**Results for crystals that contain hafnium: band gaps**

Listed below are 10 crystals that contain hafnium together with their band gaps, as calculated with PBE using CP2K 2026.2. The crystal structures used in these calculations had previously been relaxed with PBE+D3(BJ). The column with the mean atomic mass is derived from the formula and not from any calculation.

| crystal | structure | band gap (eV) | mean atomic mass (u) |
|---|---|---|---|
| ZrHfTeSeS2 | Pm | 0.00 | 90.1 |
| ZrHfVTe6 | Cm | 0.00 | 120.7 |
| HfW3S8 | P-6m2 | 0.00 | 82.2 |
| HfTaSe4 | P2/m | 0.00 | 112.6 |
| Hf3Ti2Te10 | P-3m1 | 0.00 | 127.1 |
| ZrHfSe2S2 | P3m1 | 0.45 | 82.0 |
| HfS2 | CdI2 type | 0.95 | 80.9 |
| HfNCl | R-3m | 2.21 | 76.0 |
| HfSnCl8 | P2 | 2.23 | 58.1 |
| HfTiF8 | P2 | 4.54 | 37.8 |

Splitting the table by whether the crystals contain tellurium gives a mean band gap of 0.00 eV for those 3 and 1.48 eV for the rest. The table shows a tendency for the band gap to be smaller in crystals whose mean atomic mass is higher.